## Summary of densities for crystals that contain aluminium

Using VASP 6.6.1 with PBE, we calculated the densities of 11 crystals that contain aluminium. The table summarizes the values. The mean atomic mass is taken from the formula of each crystal and was not calculated.

```
crystal       structure  density (g/cm³)  mean atomic mass (u)
Al3GaBi4          P-43m              6.1                   123
Zn6AlSn            R-3m              6.2                    67
VAlSb            P3_112              6.5                    67
Al2In3As3N2          Cm              5.3                    65
AlGa2InAs2P2         Pm              4.4                    62
AlGa2In2N5         Imm2              5.9                    47
TiAlCu             P3m1              5.1                    46
Al2Ga              Cmcm              4.0                    41
LiCr4AlS8         F-43m              3.3                    36
YSc6AlN8          Fm-3m              4.5                    31
Al3As3N8             Pm              4.1                    30
```

The mean atomic mass and the density mostly move in the same direction. A crystal with a higher mean atomic mass usually also has a higher density. One exception: AlGa2InAs2P2 has a higher mean atomic mass than TiAlCu (62 u against 46 u), while the density of AlGa2InAs2P2 is lower (4.4 g/cm³ against 5.1 g/cm³). The lower density of AlGa2InAs2P2 comes from the space its atoms occupy. Its volume per atom is 23.519 Å³, compared with 14.999 Å³ for TiAlCu, and this outweighs the heavier atoms of AlGa2InAs2P2, because density is mean atomic mass divided by volume per atom. The density ranges from 3.3 g/cm³ for LiCr4AlS8 to 6.5 g/cm³ for VAlSb.